Volume per atom and density across crystals that contain cadmium

For 8 crystals that contain cadmium, we calculated the volume per atom and density with PBE, using VASP, and collect the results here. Unlike the other columns, the mean atomic mass follows directly from the formula.

| crystal | structure | volume per atom (Å³) | mean atomic mass (u) | density (g/cm³) |
|---|---|---|---|---|
| NdCdC | P-6m2 | 19.2 | 89.6 | 7.7 |
| Cd3Hg2Se5 | I-4m2 | 30.3 | 113.3 | 6.2 |
| Be2CdO3 | P6/mmm | 8.8 | 29.7 | 5.6 |
| Cd3Te2Se | I-4m2 | 34.2 | 111.9 | 5.4 |
| Y2CdO4 | P3m1 | 16.1 | 50.6 | 5.2 |
| MgCd3Te4 | P-43m | 35.8 | 109.0 | 5.1 |
| KCd2 | I4/mmm | 33.7 | 88.0 | 4.3 |
| BeCd2S3 | Cmmm | 22.7 | 55.0 | 4.0 |

Looking across the table, volume per atom and mean atomic mass mostly move together, a larger volume per atom usually meaning a higher mean atomic mass. Compare MgCd3Te4 and Cd3Hg2Se5: MgCd3Te4 has the larger volume per atom, 35.8 Å³ against 30.3 Å³, yet its mean atomic mass of 109.0 u is lower than the 113.3 u found for Cd3Hg2Se5.